For each of 9 boron interstitials, the table lists the maximum shift of a host atom and density of states near the Fermi level. These are computed values, obtained with PBE as implemented in Quantum ESPRESSO.

<table>
<tr><th>crystal</th><th>crystal structure</th><th>defect</th><th>max. shift of a host atom (Å)</th><th>DOS within 0.4 eV of the Fermi level (states/eV per atom)</th></tr>
<tr><td>KIr4O8</td><td>I4/m</td><td>B interstitial, cell of 27 atoms</td><td>1.552</td><td>0.46</td></tr>
<tr><td>YB2</td><td>P6/mmm</td><td>B interstitial, −1% biaxial strain in the (0001) plane, cell of 37 atoms</td><td>0.900</td><td>0.31</td></tr>
<tr><td>MgRh</td><td>CsCl type</td><td>B interstitial, cell of 33 atoms</td><td>0.545</td><td>0.54</td></tr>
<tr><td>ZnAu</td><td>CsCl type</td><td>B interstitial, cell of 33 atoms</td><td>0.464</td><td>0.24</td></tr>
<tr><td>Nb8CN7</td><td>P-3m1</td><td>B interstitial, cell of 33 atoms</td><td>0.398</td><td>0.27</td></tr>
<tr><td>W</td><td>bcc</td><td>B interstitial, cell of 33 atoms</td><td>0.383</td><td>0.50</td></tr>
<tr><td>Co3W</td><td>Cu3Au type</td><td>B interstitial, cell of 33 atoms</td><td>0.117</td><td>0.79</td></tr>
<tr><td>TaNb4CN4</td><td>P3m1</td><td>B interstitial, cell of 41 atoms</td><td>0.072</td><td>0.16</td></tr>
<tr><td>Fe2Co21B6</td><td>Fm-3m</td><td>B interstitial, cell of 30 atoms</td><td>0.044</td><td>0.95</td></tr>
</table>

The largest maximum shift of a host atom in the table belongs to the B interstitial in KIr4O8, at 1.552 Å. The smallest belongs to the B interstitial in Fe2Co21B6, at 0.044 Å. Sorting the crystals by maximum shift of a host atom does not bring the density of states near the Fermi level into any recognisable order.